The table below collects the lattice parameter c, mean nearest-neighbour distance and formation energy for 6 crystals of space group P4/nmm that contain tellurium, computed with PET-MAD-S 1.6 in UPET. One column doesn't come from the calculations at all. The mean atomic mass follows directly from each formula.

```
crystal    c (Å)  mean nearest-neighbour distance (Å)  mean atomic mass (u)  formation energy (eV/atom)
YTeF      7.6980                                 2.70                 78.50                     -2.8549
BaCuTe2  10.1756                                 2.83                114.02                     -1.1034
Cd2TeSe  11.8392                                 2.83                107.85                     -0.5188
LaTeF     7.6469                                 2.85                 95.17                     -3.0664
LaSbTe    9.6217                                 3.22                129.42                     -1.5037
CsNaTe    8.6190                                 3.41                 94.50                     -1.2583
```

On the whole, lattice parameter c and formation energy go up together, in the sense that crystals whose lattice parameter c is larger mostly have a higher formation energy. Not every pair fits. With 9.6217 Å, LaSbTe has a larger lattice parameter c than CsNaTe (8.6190 Å), and still its formation energy of -1.5037 eV/atom is lower than that of CsNaTe, -1.2583 eV/atom.